This file holds band gap and effective electron mass for 11 crystals of space group C2/m that contain bromine. The values come from PBE+D3(BJ) calculations run in GPAW 26.7.0. The mean atomic mass is not a calculated result. It follows from the formula.

| crystal | band gap (eV) | electron mass (mₑ) | mean atomic mass (u) |
|---|---|---|---|
| NbSeSBr2 | 0.86 | 1.534 | 72.7 |
| YBr3 | 3.63 | 0.969 | 82.2 |
| AgAsBr4 | 1.08 | 0.564 | 83.7 |
| LiBiBr4 | 2.39 | 0.558 | 89.3 |
| LiAsBr4 | 1.93 | 0.546 | 66.9 |
| InCuBr4 | 0.35 | 0.389 | 83.0 |
| AlCuBr4 | 1.22 | 0.357 | 68.4 |
| GaAgBr4 | 1.00 | 0.355 | 82.9 |
| InAuBr4 | 0.54 | 0.327 | 105.2 |
| CdHgBr4 | 1.87 | 0.289 | 105.4 |
| ZnCdBr4 | 2.85 | 0.264 | 82.9 |

Among these crystals, the band gap of YBr3 is largest, at 3.63 eV. The band gap of InCuBr4 is smallest, at 0.35 eV. Knowing the band gap of a crystal here does not help predict its mean atomic mass.

With PBE+D3(BJ), calculated band gaps tend to be smaller than measured gaps.